Crystals that contain sulfur: mean nearest-neighbour distance and refractive index

Calculations with VASP at the LDA level have now been completed for 8 crystals that contain sulfur, and the table gives their mean nearest-neighbour distance and refractive index.

| crystal | mean nearest-neighbour distance (Å) | long-wavelength refractive index |
|---|---|---|
| CaS (rock salt) | 2.7868 | 2.322 |
| Ga2S3 (Imm2) | 2.2324 | 2.562 |
| BaS (NiAs type) | 3.1443 | 2.273 |
| BaS2 (C2/c) | 2.4331 | 2.419 |
| BaS (zinc blende) | 2.9747 | 1.975 |
| GeS2 (I-42d) | 2.2192 | 2.583 |
| SiS2 (I-42d) | 2.1320 | 2.401 |
| SnS2 (I-42d) | 2.4016 | 2.639 |

The highest refractive index in the table belongs to SnS2, at 2.639, and the lowest to BaS (zinc blende), at 1.975. Looking across the table, mean nearest-neighbour distance tends to fall as refractive index rises, although the trend is not strict.

The trend does not hold for SnS2 and SiS2. Although SnS2 has the higher refractive index (2.639 against 2.401), its mean nearest-neighbour distance is larger: 2.4016 Å against 2.1320 Å. Along SiS2 2.401, GeS2 2.583, SnS2 2.639, one element is replaced by the next one down its group, and the refractive index goes up at each step. On average, the refractive index comes to 2.222 for the 3 crystals that contain barium, against 2.501 for the rest.